### The formation energy, volume per atom and density of crystals that contain palladium from calculation

For 13 crystals that contain palladium, the table gives the formation energy, volume per atom and density as calculated with PBEsol in VASP. The mean atomic mass is not computed but derived from the chemical formula.

| crystal | formation energy (eV/atom) | volume per atom (Å³) | mean atomic mass (u) | density (g/cm³) |
|---|---|---|---|---|
| Ni2PdSi6 (I4/mmm) | -0.390 | 14.0 | 43.59 | 5.2 |
| NbPdW2Si5 (Cm) | -0.346 | 14.1 | 78.60 | 9.3 |
| PdRh3 (Imm2) | 0.111 | 13.8 | 103.79 | 12.5 |
| Cd3Ag2Au3Pd4 (P-3m1) | -0.218 | 16.6 | 130.80 | 13.1 |
| LiAl2HgPd4 (R-3m) | -0.650 | 14.6 | 85.90 | 9.7 |
| NiPd2PtGe2 (P-4m2) | -0.500 | 14.5 | 101.98 | 11.7 |
| La3Pd2 (R-3) | -0.610 | 26.7 | 125.91 | 7.8 |
| Pd2Si (Pnnm) | -0.482 | 14.5 | 80.31 | 9.2 |
| NiPdSi2 (Pm) | -0.584 | 13.2 | 55.32 | 6.9 |
| PdPtSiGe (Cc) | -0.604 | 15.4 | 100.55 | 10.9 |
| Ni4Pd3SiGe4 (I4mm) | -0.362 | 13.5 | 72.72 | 8.9 |
| PdSe (P4_2/m) | -0.327 | 19.5 | 92.70 | 7.9 |
| TiNi2PdGe4 (Pm) | -0.327 | 14.8 | 70.27 | 7.9 |

Among these crystals, Cd3Ag2Au3Pd4 has the highest density, at 13.1 g/cm³, and Ni2PdSi6 the lowest density, at 5.2 g/cm³. The crystals with a higher density mostly also have a higher mean atomic mass. Against this tendency, NbPdW2Si5 has a higher density than La3Pd2 (9.3 g/cm³ and 7.8 g/cm³) and still a lower mean atomic mass (78.60 u and 125.91 u). Since density is mean atomic mass over volume per atom, the larger volume per atom of La3Pd2 (26.7 Å³, compared with 14.1 Å³ for NbPdW2Si5) outweighs its heavier atoms and makes it less dense. For La3Pd2 and TiNi2PdGe4, the density is almost the same (7.8 g/cm³, 7.9 g/cm³), while the mean atomic mass differs clearly (125.91 u, 70.27 u).